Calculated with SevenNet-0+D3(BJ) in SevenNet 0.13.0, the mean nearest-neighbour distance and energy above the bulk of 16 sheets that contain tin are collected in the table below.

\begin{tabular}{lrrr}
\hline
crystal & form & mean nearest-neighbour distance (Å) & energy above the bulk (J/m²) \\
\hline
MgSn3O4 & single layer & 2.10 & 0.376 \\
ZnSn7O8 & 2 layers & 2.17 & 0.423 \\
PtSn2S6 & 2 layers & 2.47 & 0.389 \\
Pt2Sn3S10 & single layer & 2.47 & 0.379 \\
Zr2PtSnS8 & 2 layers & 2.47 & 0.446 \\
PtSnSe2S2 & single layer & 2.48 & 0.430 \\
ZnSnSe2 & 2 layers & 2.56 & 0.349 \\
ZrSnS4 & single layer & 2.57 & 0.345 \\
SnS2 & 3 layers & 2.58 & 0.289 \\
Sn3Se2S4 & single layer & 2.61 & 0.289 \\
GeSn2Se6 & 2 layers & 2.61 & 0.302 \\
GeSn3Se7S & single layer & 2.62 & 0.303 \\
ZrSnSe3S & single layer & 2.64 & 0.328 \\
SnSeS & 4 layers & 2.64 & 0.335 \\
Sn3Se4S2 & single layer & 2.65 & 0.313 \\
SnSe2 & 4 layers & 2.73 & 0.338 \\
\hline
\end{tabular}

Of all entries, SnSe2 reaches the largest mean nearest-neighbour distance (2.73 Å) and MgSn3O4 the smallest (2.10 Å). Crystals with a larger mean nearest-neighbour distance mostly have a lower energy above the bulk. The tendency fails for SnSe2 and SnS2. Although SnSe2 has the larger mean nearest-neighbour distance, 2.73 Å against 2.58 Å, its energy above the bulk of 0.338 J/m² is higher than the 0.289 J/m² of SnS2.